**Computed maximum atomic spin moment and maximum gap near the Fermi level of lead-doped crystals**

Below are the maximum atomic spin moment and maximum gap near the Fermi level of 12 lead-doped crystals. None of these numbers are measured. They come from HSE06 calculations done in VASP. Before these calculations, the structures had been relaxed with a different method, PBEsol.

| crystal | crystal structure | defect | max. spin moment of an atom (μB) | max. gap near the Fermi level (eV) |
|---|---|---|---|---|
| LaAlO3 | R-3c | Pb-doped, cell of 40 atoms | 0.25 | 4.48 |
| NiO | R-3m | Pb-doped, cell of 28 atoms | 1.66 | 3.10 |
| ScAlGa2N4 | Pm | Pb-doped, cell of 32 atoms | 0.21 | 1.80 |
| BiFeO3 | R3c | Pb-doped, cell of 30 atoms | 4.11 | 2.80 |
| GaSe | – | Pb-doped, sheet, cell of 36 atoms | 0.16 | 1.17 |
| Al4GaAs5 | Cm | Pb-doped, cell of 50 atoms | 0.09 | 1.26 |
| AlInS3 | R3c | Pb-doped, cell of 30 atoms | 0.16 | 0.80 |
| LiCSN | P6_3mc | Pb-doped, cell of 32 atoms | 0.27 | 2.96 |
| GaS | – | Pb-doped, sheet, cell of 36 atoms | 0.18 | 1.51 |
| AlN | R3m | Pb-doped, +2.25% biaxial strain in the (111) plane, cell of 32 atoms | 0.16 | 2.50 |
| NaScO2 | R-3m | Pb-doped, +4.5% biaxial strain in the (0001) plane, cell of 28 atoms | 0.19 | 3.91 |
| AlP | wurtzite | Pb-doped, cell of 36 atoms | 0.13 | 1.06 |

The largest maximum atomic spin moment in the table belongs to Pb-doped BiFeO3 (4.11 μB), and the smallest to Pb-doped Al4GaAs5 (0.09 μB). On the whole, the maximum gap near the Fermi level rises along with the maximum atomic spin moment: where the maximum atomic spin moment is larger, the maximum gap near the Fermi level is usually larger too. Pb-doped BiFeO3 goes against this. Its maximum atomic spin moment is larger than that of Pb-doped LaAlO3 (4.11 μB against 0.25 μB), yet its maximum gap near the Fermi level is smaller (2.80 eV against 4.48 eV).